Calculations with r2SCAN, carried out in VASP 6.6.1, give the distance to the site's neighbours, maximum gap near the Fermi level and change in volume per atom of the 10 point defects in crystals that contain magnesium listed below.

```json
[
  {"crystal": "MgZn3Cd4O8", "crystal structure": "Pm", "defect": "25% Ga", "mean distance to neighbours (Å)": 1.9137, "max. gap near the Fermi level (eV)": 0.516, "change in volume (%)": -3.17},
  {"crystal": "MgO", "crystal structure": "rock salt", "defect": "25% F", "mean distance to neighbours (Å)": 2.1819, "max. gap near the Fermi level (eV)": 3.688, "change in volume (%)": 12.57},
  {"crystal": "MgZn2CdO4", "crystal structure": "R3m", "defect": "Sn-doped, cell of 32 atoms", "mean distance to neighbours (Å)": 2.1829, "max. gap near the Fermi level (eV)": 0.955, "change in volume (%)": 0.56},
  {"crystal": "MgO2", "crystal structure": "Pa-3", "defect": "Br-doped, cell of 48 atoms", "mean distance to neighbours (Å)": 2.2003, "max. gap near the Fermi level (eV)": 1.998, "change in volume (%)": 4.36},
  {"crystal": "MgF2", "crystal structure": "P4_2/mnm", "defect": "In-doped, cell of 24 atoms", "mean distance to neighbours (Å)": 2.2428, "max. gap near the Fermi level (eV)": 4.805, "change in volume (%)": 7.20},
  {"crystal": "MgS", "crystal structure": "rock salt", "defect": "Se-doped, cell of 32 atoms", "mean distance to neighbours (Å)": 2.6579, "max. gap near the Fermi level (eV)": 3.341, "change in volume (%)": 1.04},
  {"crystal": "Mg3Se2S", "crystal structure": "I-4m2", "defect": "25% Sb", "mean distance to neighbours (Å)": 2.7593, "max. gap near the Fermi level (eV)": 1.787, "change in volume (%)": 4.70},
  {"crystal": "MgCd4Te4Se", "crystal structure": "Cm", "defect": "25% Sb", "mean distance to neighbours (Å)": 2.8295, "max. gap near the Fermi level (eV)": 0.549, "change in volume (%)": -0.48},
  {"crystal": "Mg2ZnCdTe4", "crystal structure": "Cm", "defect": "25% In", "mean distance to neighbours (Å)": 2.9535, "max. gap near the Fermi level (eV)": 0.943, "change in volume (%)": 2.41},
  {"crystal": "CaMg2Bi2", "crystal structure": "P-3m1", "defect": "Sn-doped, cell of 30 atoms", "mean distance to neighbours (Å)": 3.0181, "max. gap near the Fermi level (eV)": 0.995, "change in volume (%)": -0.43}
]
```

In most cases, a crystal with a larger maximum gap near the Fermi level also has a larger change in volume per atom. For Se-doped MgS and Mg3Se2S with 25% Sb the tendency does not hold. With 3.341 eV, the maximum gap near the Fermi level of Se-doped MgS is larger than the 1.787 eV of Mg3Se2S with 25% Sb, yet its change in volume per atom, 1.04 %, is smaller than 4.70 %.

A mean change in volume per atom of -0.17 % is found for the 4 crystals that contain cadmium, compared with 4.91 % for the others. MgO with 25% F has the largest change in volume per atom in the table, 12.57 %, and MgZn3Cd4O8 with 25% Ga the smallest change in volume per atom, -3.17 %.